**Computed refractive indices at 589 nm with excitons of crystals that contain magnesium**

For 9 crystals that contain magnesium, we calculated the refractive indices at 589 nm with excitons with G0W0+BSE, using VASP. The results are given below. Prior to these calculations, the structures were relaxed with r2SCAN. Mean atomic masses are obtained from the formula and are not results of the calculations.

```
crystal,"refractive index at 589 nm, with excitons",mean atomic mass (u)
MgTe (P4_2/mnm),2.390,76.0
Mg2SeS (P-4m2),2.276,39.9
MgSe (P4_2/mnm),2.166,51.6
MgMoO4 (I4_1/a),2.127,30.7
MgS (P4_2/mnm),2.029,28.2
MgTa2O6 (C2/m),1.988,53.6
Mg2Al3GaO8 (R-3m),1.762,23.4
MgAl2O4 (R3m),1.714,20.3
MgO (P4_2/mnm),1.674,20.2
```

A higher mean atomic mass is, in most cases, accompanied by a higher refractive index at 589 nm with excitons. Compared with Mg2SeS, MgTa2O6 has a higher mean atomic mass (53.6 u against 39.9 u) but a lower refractive index at 589 nm with excitons (1.988 against 2.276), contrary to the trend.